A computational survey of in-plane Young's modulus and minimum direct gap in single layers

For 9 single layers, the table lists the in-plane Young's modulus and minimum direct gap as computed with PBEsol. I ran all calculations in VASP 6.6.1.

```
crystal	in-plane Young's modulus (N/m)	minimum direct gap (eV)
YBrO	110.8	4.6
Cs2Se	8.0	1.8
ScSnSbSe4	86.3	0.8
SiPbCS	53.1	0.6
AlBN2	147.1	3.4
ZnGeBr6	21.9	1.5
PbIBr	14.2	3.0
BAs	118.2	0.7
PbI2	13.4	2.8
```

The minimum direct gap does not follow the in-plane Young's modulus in any clear way here. I find a mean minimum direct gap of 3.0 eV for the 3 crystals that contain bromine, and of 1.7 eV for all others.